For 14 crystals of space group P2 that contain oxygen, the density, lattice parameter b and mean nearest-neighbour distance have been calculated with PBEsol, using the unnamed code. The results are collected in the table below. The mean atomic mass is included for reference. It is obtained from the formula and does not depend on the calculations.

```
crystal	density (g/cm³)	b (Å)	mean nearest-neighbour distance (Å)	mean atomic mass (u)
Hf3SnO8	8.953	5.71	2.03	65.18
LuTa2InO8	8.833	5.76	1.96	64.97
HfSn3O8	7.643	5.73	2.04	55.22
TaNbIn2O8	7.247	5.80	1.96	52.62
Na6WPbO8	5.405	6.65	2.11	41.06
Sc2TaNbO8	5.903	5.67	1.95	40.98
Zr2HfSi3O12	3.759	5.60	1.71	35.40
SnCO4	5.063	4.17	1.53	32.45
Na6VWO8	4.484	6.44	2.03	31.29
TiSi3Sn2O12	3.430	5.11	1.69	31.20
Na6WSiO8	4.232	6.63	1.95	29.87
Si3SnO8	5.266	5.21	1.78	27.58
GeCO4	4.054	4.38	1.48	24.77
SiCO4	3.016	4.38	1.44	17.35
```

A larger lattice parameter b is, for the most part, accompanied by a larger mean nearest-neighbour distance. The comparison of Na6WSiO8 with Hf3SnO8 runs against this tendency. Although the lattice parameter b of Na6WSiO8 is larger, at 6.63 Å compared with 5.71 Å, its mean nearest-neighbour distance of 1.95 Å is smaller than the 2.03 Å of Hf3SnO8. Taking separately the 3 crystals that contain carbon, one obtains a mean lattice parameter b of 4.31 Å. The other crystals give a mean of 5.85 Å.